## Computed values of change in volume per atom and distance to the site's neighbours for point defects in crystals that contain zirconium

The table below lists the change in volume per atom and distance to the site's neighbours of 15 point defects in crystals that contain zirconium, as I calculated them with PET-OMat-S in UPET.

```
crystal     crystal structure                                           defect  change in volume (%)  mean distance to neighbours (Å)
Zr3HfO8                 P-42m                       Ti-doped, cell of 24 atoms                  -2.3                            1.888
ZrTi3O8                    Pm                       Ga-doped, cell of 24 atoms                  -0.4                            1.942
ZrAlN2                  P-3m1                                          5.56% C                   0.9                            2.210
Zr2HfN3                 P-3m1                                           25% Nb                  -1.6                            2.281
Zr2Hf3N5                 R-3m                                         16.7% Sc                  -0.4                            2.285
Zr4HfN5                  R-3m                                             5% B                   1.0                            2.305
ZrHf5N6                 P-6m2                                          16.7% B                   3.2                            2.335
ZrHfC2                   R-3m                                          7.14% F                   0.8                            2.482
Ba2ZrO4                I4/mmm                        P-doped, cell of 35 atoms                   4.9                            2.503
Zr2Ni                  I4/mcm  25% Cu, +1.2% biaxial strain in the (001) plane                   0.2                            2.752
ZrHfSn                  P-62m                       Ti-doped, cell of 27 atoms                  -0.8                            2.783
ScZrGa2Ge2               Amm2                       Mn-doped, cell of 36 atoms                  -1.1                            2.922
Zr2CoNiSi4                 Pm                                           25% Hf                  -0.4                            3.031
ZrTi2                  P6/mmm                                          8.33% Y                   0.9                            3.149
Zr                        hcp                                         6.25% Hf                  -0.3                            3.197
```

Sorting the crystals by distance to the site's neighbours does not bring their change in volume per atom into any recognisable order. The change in volume per atom of P-doped Ba2ZrO4, 4.9 %, is the largest in the table, and that of Ti-doped Zr3HfO8, -2.3 %, is the smallest. The change in volume per atom of ZrHfC2 with 7.14% F is 0.8 % and that of P-doped Ba2ZrO4 is 4.9 %, although the distance to the site's neighbours of the two hardly differs (2.482 Å and 2.503 Å).